**Results for crystals of space group P6_3/mmc: volume per atom and density**

For 16 crystals of space group P6_3/mmc, we calculated the volume per atom and density with PBE, using the unnamed code. The results are collected in the following table. No calculation is involved in the mean atomic mass. It is fixed by the formula.

```
crystal  volume per atom (Å³)  density (g/cm³)  mean atomic mass (u)
SiF5                    19.27             1.77                  20.5
BeC                      7.12             2.45                  10.5
Mg3TiN3                 13.81             2.80                  23.3
Al4Cu                   15.60             3.65                  34.3
TiB2                     9.38             4.10                  23.2
MnO                     11.13             5.29                  35.5
RhH2                    10.62             5.47                  35.0
BaPdF3                  17.65             5.66                  60.1
Sc3W                    20.73             6.38                  79.7
Ga3Tl                   22.92             7.49                 103.4
TaAs                    21.56             9.85                 127.9
ZnBi3                   28.69            10.02                 173.1
NaTa2                   20.42            10.43                 128.3
Ag2Rh                   16.41            10.75                 106.2
Rh4Ir                   14.23            14.09                 120.8
Ta                      18.79            15.99                 180.9
```

The volume per atom is largest for ZnBi3 (28.69 Å³) and smallest for BeC (7.12 Å³). In most cases, the crystal with the higher mean atomic mass also has the larger volume per atom. MnO and SiF5 go against this tendency. With a mean atomic mass of 35.5 u, MnO is above SiF5 (20.5 u), while the volume per atom of MnO, 11.13 Å³, is smaller than that of SiF5, 19.27 Å³.